Each row is one of 7 crystals with the rock-salt structure that contain carbon, with its calculated density and transverse speed of sound. The method was AM05, and the program was SIESTA.

```
crystal  density (g/cm³)  transverse speed of sound (km/s)
TaC                14.69                               4.0
HfC                12.96                               3.9
MoC                 8.82                               4.4
NbC                 7.91                               5.3
ZrC                 6.74                               5.1
VC                  5.97                               6.2
TiC                 5.02                               6.2
```

Sort the rows by density, and the transverse speed of sound mostly falls. Exceptions exist. Take TaC: its density, 14.69 g/cm³, is higher than that of HfC, 12.96 g/cm³. Yet its transverse speed of sound, 4.0 km/s, is higher than that of HfC, 3.9 km/s.